Density, Debye temperature and longitudinal speed of sound of crystals that contain nitrogen

The values in the table were obtained from MACE-MPA-0 calculations in MACE 0.3.16 and cover the density, Debye temperature and longitudinal speed of sound of 11 crystals that contain nitrogen.

| crystal | structure | density (g/cm³) | elastic Debye temperature (K) | longitudinal speed of sound (km/s) |
|---|---|---|---|---|
| YAl6GaN8 | C2/m | 4.7 | 835 | 9.24 |
| Sc5BN6 | R32 | 3.5 | 555 | 8.01 |
| ScGa5N6 | Cm | 5.5 | 564 | 6.92 |
| Nb2MoCN2 | I4/mmm | 7.9 | 479 | 6.91 |
| Cr6Cu2CN | Fm-3m | 7.1 | 554 | 6.84 |
| YAlInN3 | P3m1 | 6.2 | 479 | 6.41 |
| Ti3CrW2N6 | P-6 | 8.8 | 412 | 6.24 |
| Hf2TiVN4 | P2/m | 10.1 | 523 | 6.24 |
| Hf3VN4 | Pmmm | 12.0 | 473 | 5.92 |
| AlGa2BP3N | Pm | 3.7 | 429 | 5.85 |
| AlIn5N6 | P31m | 6.3 | 411 | 5.66 |

YAl6GaN8 gave the highest longitudinal speed of sound of all the crystals listed (9.24 km/s), and AlIn5N6 gave the lowest longitudinal speed of sound (5.66 km/s). Crystals with a higher Debye temperature mostly had a higher longitudinal speed of sound as well. Comparing Hf2TiVN4 with Nb2MoCN2 went against the tendency: the Debye temperature of Hf2TiVN4 was higher (523 K against 479 K), yet its longitudinal speed of sound was lower (6.24 km/s against 6.91 km/s).